Point defects in crystals that contain arsenic compared by maximum gap near the Fermi level, distance to the site's neighbours and substitution energy

Collected here are 7 point defects in crystals that contain arsenic together with their maximum gap near the Fermi level, distance to the site's neighbours and substitution energy, as calculated in GPAW with PBEsol.

| crystal | crystal structure | defect | max. gap near the Fermi level (eV) | mean distance to neighbours (Å) | substitution energy (eV) |
|---|---|---|---|---|---|
| Ga3AlAs4 | P3m1 | Bi-doped, cell of 32 atoms | 0.263 | 2.6289 | 1.130 |
| Na3AsS4 | I-43m | Ge-doped, cell of 32 atoms | 1.391 | 2.2334 | 0.056 |
| Al4GaSb2As3 | Imm2 | Pb-doped, cell of 30 atoms | 0.318 | 2.8090 | 1.527 |
| GeAsSe | – | Ga-doped, sheet, cell of 24 atoms | 1.740 | 2.4633 | 0.451 |
| Al2In3AsP4 | Cm | Zn-doped, cell of 30 atoms | 1.171 | 2.3831 | 0.594 |
| Al3Ga3Sb4As2 | Cm | Si-doped, cell of 24 atoms | 0.346 | 2.4326 | 0.808 |
| Al5GaAs6 | Pmm2 | S-doped, cell of 24 atoms | 1.161 | 2.4529 | 0.131 |

Crystals with a larger maximum gap near the Fermi level tend to have a lower substitution energy. Pb-doped Al4GaSb2As3 and Bi-doped Ga3AlAs4 provide a counterexample. The maximum gap near the Fermi level of Pb-doped Al4GaSb2As3 is larger (0.318 eV against 0.263 eV), but the substitution energy of Pb-doped Al4GaSb2As3 is higher (1.527 eV against 1.130 eV). The substitution energy ranges from 0.056 eV for Ge-doped Na3AsS4 up to 1.527 eV for Pb-doped Al4GaSb2As3. A mean substitution energy of 0.899 eV belongs to the 4 crystals that contain gallium, and one of 0.367 eV to all the others.